### Table of minimum optical phonon frequency, static permittivity and band gap for crystals that contain strontium

This table covers 12 crystals that contain strontium. For each of them it gives the minimum optical phonon frequency, static permittivity and band gap. The values come from PBEsol calculations run in VASP 6.6.1.

\begin{tabular}{lrrr}
\hline
crystal & min. optical phonon at Γ (cm⁻¹) & static relative permittivity & band gap (eV) \\
\hline
SrC2 (I4/mmm) & 194.71 & 10 & 1.4 \\
BaSrTe2 (R-3m) & 80.78 & 12 & 1.5 \\
SrC2 (P-1) & 204.33 & 9 & 1.6 \\
Sr2BiSbO6 (C2/m) & 70.08 & 29 & 2.0 \\
Sr2HfTiO6 (Amm2) & 72.87 & 72 & 2.6 \\
Sr2TiGeO6 (Fm-3m) & 44.05 & 38 & 2.8 \\
SrCaO2 (P-6m2) & 147.65 & 14 & 3.0 \\
Sr4TiSnO8 (C2/m) & 61.15 & 26 & 3.3 \\
Sr2NbGaO6 (Fm-3m) & -107.71 & 39 & 3.4 \\
SrCdF4 (P4/mmm) & 111.32 & 8 & 4.0 \\
SrF2 (fluorite) & 217.10 & 7 & 6.8 \\
SrCaF4 (P4/nmm) & 81.15 & 8 & 6.9 \\
\hline
\end{tabular}

SrF2 has the highest minimum optical phonon frequency of the table, 217.10 cm⁻¹. Sr2NbGaO6 has the lowest, -107.71 cm⁻¹. The table shows a tendency. A higher static permittivity usually comes with a lower minimum optical phonon frequency. SrC2 (I4/mmm) and SrCaF4 go against this tendency. SrC2 (I4/mmm) has the higher static permittivity, 10 against 8. Yet its minimum optical phonon frequency is higher, 194.71 cm⁻¹ against 81.15 cm⁻¹. Split the table into the 6 crystals that contain oxygen and the others. The mean minimum optical phonon frequency is 48.02 cm⁻¹ in the first group. It is 148.23 cm⁻¹ in the second. The phonon table lists imaginary frequencies as negative numbers. Each such entry shows that the structure is not stable in this form.